Here you find 14 crystals of three elements with their effective electron mass, bulk modulus and shear modulus, each calculated with vdW-DF-cx in SIESTA.

```
crystal      structure  electron mass (mₑ)  bulk modulus (GPa)  shear modulus (GPa)
HfPtSi    half-Heusler               1.021               181.8                   70
ScPdP     half-Heusler               0.817               128.9                   42
OsSnSe          Pmn2_1               0.726               128.7                   83
MgZnSe2           R-3m               0.219                71.5                   36
CaSiF6           Fm-3m               0.570                64.2                   26
CaMgGe    half-Heusler               0.343                41.7                   28
GaInS2             R3m               0.151                32.3                   19
GaInSe2            R3m               0.068                30.2                   17
Na2BrF          P4/mmm               0.424                27.4                   17
Mg2PI              R3m               0.188                26.9                    8
Cs3RbCl4         Im-3m               0.427                23.6                   14
Na3LiH4          Pm-3m               0.627                23.0                   22
Li4H3I           Pm-3m               0.574                22.8                   19
Cs3BrCl2          Immm               0.389                14.0                    6
```

Sort the table by shear modulus, and the bulk modulus mostly increases along with it. The tendency breaks for Na3LiH4 and GaInSe2. With 22 GPa against 17 GPa, the shear modulus of Na3LiH4 is higher, yet its bulk modulus (23.0 GPa) is lower than that of GaInSe2 (30.2 GPa). Li4H3I and Mg2PI also break the trend: Li4H3I has the higher shear modulus (19 GPa against 8 GPa), yet its bulk modulus is lower (22.8 GPa against 26.9 GPa). Of all entries, HfPtSi shows the highest bulk modulus (181.8 GPa) and Cs3BrCl2 the lowest (14.0 GPa).